The table below lists the effective electron mass, shear modulus and transverse speed of sound of 10 crystals that contain tantalum, all calculated with PBEsol in SIESTA.

| crystal | electron mass (mₑ) | shear modulus (GPa) | transverse speed of sound (km/s) |
|---|---|---|---|
| TaNbAg2O6 (R-3) | 0.43 | 44.12 | 2.329 |
| Sr2LaTaO6 (R-3) | 0.66 | 44.86 | 2.625 |
| Ca2LaTaO6 (C2/m) | 0.75 | 46.57 | 2.821 |
| NaTaO2 (P6_3/mmc) | 2.96 | 114.37 | 3.556 |
| Ba2TaAlO6 (Fm-3m) | 0.81 | 111.76 | 3.828 |
| Li2TaSbO6 (R3) | 0.69 | 99.60 | 3.923 |
| Ba2TaAlO6 (P4/mmm) | 0.40 | 118.53 | 3.971 |
| Cs2TaNbO6 (Fm-3m) | 0.38 | 127.33 | 4.072 |
| ScTaSi2O8 (I-4m2) | 1.59 | 110.55 | 4.487 |
| TaNbN2 (Imm2) | 0.45 | 259.05 | 4.702 |

Crystals with a higher shear modulus tend to have a higher transverse speed of sound as well, though not in every case. One exception is NaTaO2. Its shear modulus is higher than that of Li2TaSbO6 (114.37 GPa against 99.60 GPa), yet its transverse speed of sound is lower (3.556 km/s against 3.923 km/s). Of all entries, TaNbAg2O6 has the lowest transverse speed of sound and TaNbN2 the highest, at 2.329 km/s and 4.702 km/s respectively.